# Calculated density, effective electron mass and minimum direct gap for crystals that contain oxygen

Entries: 11 crystals that contain oxygen. Columns: density, effective electron mass and minimum direct gap, as calculated with PBEsol in Quantum ESPRESSO.

```
crystal,structure,density (g/cm³),electron mass (mₑ),minimum direct gap (eV)
TiSi2GeO8,P3m1,2.16,4.18,4.671
LiBO2,P2_1/c,2.22,0.63,5.477
CaH12I2O6,P321,2.71,0.37,3.310
CaCO3,R-3c,2.73,1.75,5.136
Na2ZnGeO4,C222_1,3.81,0.36,2.743
SrMgSO,R3m,3.83,0.30,2.242
ScGaO3,R3m,4.69,0.28,2.125
Pb2OF5,C2/m,6.80,0.46,1.453
Zr3HfO8,P-43m,7.34,1.18,4.173
MgHfTiPbO6,F-43m,7.38,0.45,1.833
ZrTiPb2O6,Cm,7.94,0.74,2.734
```

In most cases a higher density comes with a smaller minimum direct gap. Not every pair follows this. For Zr3HfO8 the density is 7.34 g/cm³, for SrMgSO it is 3.83 g/cm³, yet the minimum direct gap of Zr3HfO8, at 4.173 eV, is larger than the 2.242 eV of SrMgSO.